# Crystals that contain titanium and their band gap and effective hole mass

The table lists band gap and effective hole mass for 14 crystals that contain titanium. All values were calculated with r2SCAN in VASP.

```
crystal	band gap (eV)	hole mass (mₑ)
TiSi2GeO8 (Immm)	2.1	1.47
KScTi2O6 (P4/mmm)	1.8	1.40
HfTiO4 (P2_12_12)	3.1	1.66
SrTiO3 (cubic perovskite)	2.3	1.15
CaTi2SnO6 (P4mm)	1.3	0.67
ZrTi3O8 (P2)	3.2	2.16
TiMnAlPt (F-43m)	0.5	0.47
ZrTi3Pd4Sn4 (P-43m)	0.6	0.78
TiSiGe2O8 (Cmmm)	2.2	1.52
PbTiO3 (I4/m)	2.6	1.11
Ba2SrTi3O9 (P-3m1)	2.2	1.18
La3Ti2N3O4 (I-4m2)	1.4	0.63
Sr3HfTiO7 (I4mm)	2.3	1.43
HfTiO4 (P-42_1m)	2.7	2.20
```

As a rule, the entries with a larger effective hole mass are also those with a larger band gap. TiSi2GeO8 and PbTiO3 go against this: TiSi2GeO8 has the larger effective hole mass of the two (1.47 mₑ against 1.11 mₑ), yet its band gap is smaller, 2.1 eV against 2.6 eV. Split by whether they contain hafnium, the crystals differ in mean effective hole mass: 1.76 mₑ for those 3, 1.14 mₑ for the others. HfTiO4 (P-42_1m) and TiMnAlPt mark the two ends of the range in effective hole mass, with 2.20 mₑ and 0.47 mₑ. Whether each of these crystals can be made is not settled by such calculations, and some of them exist only on paper.